# Computed formation energy and mean nearest-neighbour distance for a set of crystals that contain titanium

For 13 crystals that contain titanium, the formation energy and mean nearest-neighbour distance were calculated with revPBE using VASP. The results are given in the table below.

\begin{tabular}{lrrr}
\hline
crystal & structure & formation energy (eV/atom) & mean nearest-neighbour distance (Å) \\
\hline
TiTa2N3 & P-6 & -1.15 & 2.0815 \\
Sr2TiGeO6 & Fm-3m & -2.52 & 2.1079 \\
CaLaTi2O6 & Fm-3m & -3.00 & 2.1374 \\
Ti2TaWN2 & P4mm & -0.41 & 2.1826 \\
TiAl2W3C2 & P3m1 & -0.25 & 2.2890 \\
Ti3InC & Pm-3m & -0.56 & 2.3124 \\
TiAgS2 & R3m & -0.76 & 2.5604 \\
TiMn2Mo & Heusler & -0.20 & 2.5855 \\
TiCr2Mo & Heusler & 0.00 & 2.6196 \\
TiNbAl4CuRu & Pmm2 & -0.31 & 2.6745 \\
TiNbAl4Cu2 & P-4m2 & -0.20 & 2.7006 \\
TiRe2Mo & Heusler & -0.28 & 2.7134 \\
TiNbAl4CuRu & P-4m2 & -0.30 & 2.7430 \\
\hline
\end{tabular}

- The formation energy tended to be higher where the mean nearest-neighbour distance was larger, with some exceptions.
- Compared with TiCr2Mo, TiNbAl4CuRu (P-4m2) had a larger mean nearest-neighbour distance (2.7430 Å against 2.6196 Å) but a lower formation energy (-0.30 eV/atom against 0.00 eV/atom), contrary to the trend.
- An additional deviation was observed between TiNbAl4CuRu (Pmm2) and TiAl2W3C2. Compared with TiAl2W3C2, TiNbAl4CuRu (Pmm2) showed a larger mean nearest-neighbour distance (2.6745 Å against 2.2890 Å), while its formation energy was lower (-0.31 eV/atom against -0.25 eV/atom).
- The crystals TiTa2N3 and Sr2TiGeO6 had nearly the same mean nearest-neighbour distance (2.0815 Å and 2.1079 Å) but clearly different values of formation energy (-1.15 eV/atom and -2.52 eV/atom).
- The mean nearest-neighbour distance ranged from 2.0815 Å for TiTa2N3 to 2.7430 Å for TiNbAl4CuRu (P-4m2).